Table of longitudinal speed of sound and Young's modulus for crystals that contain scandium

This section reports longitudinal speed of sound and Young's modulus of 13 crystals that contain scandium, computed with PET-OMat-S in UPET.

```
crystal,structure,longitudinal speed of sound (km/s),Young's modulus (GPa)
YSc6N7,R-3m,9.1,342.19
YSc2Al3N6,C2/m,8.4,273.48
Sc2TaNbN4,P-6m2,8.0,461.00
Sc4GaInN6,Pmmn,7.9,285.50
Sc2Al3InN6,P31m,7.8,179.77
Y3Sc3InN7,R3m,7.5,270.79
Sc3Al3In2N8,Pm,7.2,160.60
ScFe2RuO6,R3,7.2,172.39
Sc3Ga5N8,P3m1,7.1,175.11
ScAl2GaIn2N6,Cm,6.9,180.47
GdScSi2,Amm2,5.5,136.08
ScAlBi2O6,R3,4.9,143.84
ScIn3,Cu3Au type,3.4,47.88
```

There is a tendency for the longitudinal speed of sound to be higher in crystals whose Young's modulus is higher, with some exceptions. The tendency does not hold for ScAl2GaIn2N6 compared with Sc3Al3In2N8. With a higher Young's modulus (180.47 GPa, against 160.60 GPa for Sc3Al3In2N8), ScAl2GaIn2N6 has a lower longitudinal speed of sound, 6.9 km/s against 7.2 km/s. Splitting the table by whether the crystals contain nitrogen gives mean Young's moduli of 258.77 GPa for those 9 crystals and 125.05 GPa for the others. The highest Young's modulus in the table belongs to Sc2TaNbN4 (461.00 GPa), the lowest to ScIn3 (47.88 GPa).